Maximum shift of a host atom and outward shift of the neighbours of point defects in crystals that contain silicon

The table lists the maximum shift of a host atom and outward shift of the neighbours of 11 point defects in crystals that contain silicon, as calculated with PBEsol in VASP 6.6.1.

| crystal | crystal structure | defect | max. shift of a host atom (Å) | mean outward shift of neighbours (Å) |
|---|---|---|---|---|
| Si7Sn | Amm2 | Sn vacancy, cell of 31 atoms | 0.681 | −0.4 |
| Si | C2/m | Si vacancy (site 3 of 4), cell of 31 atoms | 0.613 | −0.4 |
| SnSiO4 | Cmmm | O vacancy (4-fold site), +1.5% biaxial strain in the (010) plane, cell of 23 atoms | 0.775 | −0.2 |
| Mg2SiGeO6 | Cm | Mg vacancy (4-fold site), cell of 29 atoms | 0.721 | −0.2 |
| TaSiC2 | P6_3mc | Si-on-Ta antisite, cell of 32 atoms | 0.184 | −0.2 |
| Si2SnO6 | C2 | O vacancy (site 3 of 3), cell of 35 atoms | 0.514 | −0.1 |
| SiSn3C4 | P-43m | C vacancy, cell of 31 atoms | 0.135 | 0.0 |
| Si5GeN8 | F-43m | N vacancy (next to 4 Si), cell of 27 atoms | 0.059 | 0.0 |
| IrSi | P2_13 | Ir-on-Si antisite, cell of 32 atoms | 0.190 | 0.0 |
| Pt2Si | I4/mmm | Pt-on-Si antisite, cell of 24 atoms | 0.133 | 0.1 |
| NiSi | P2_13 | Ni-on-Si antisite, cell of 32 atoms | 0.173 | 0.1 |

The outward shift of the neighbours mostly decreases as the maximum shift of a host atom increases. The O vacancy in SnSiO4 does not follow this tendency. Compared with the Si vacancy in Si, it has the larger maximum shift of a host atom (0.775 Å against 0.613 Å), but the larger outward shift of the neighbours (−0.2 Å against −0.4 Å). A mean maximum shift of a host atom of 0.670 Å is found for the 3 crystals that contain oxygen, compared with 0.271 Å for the rest.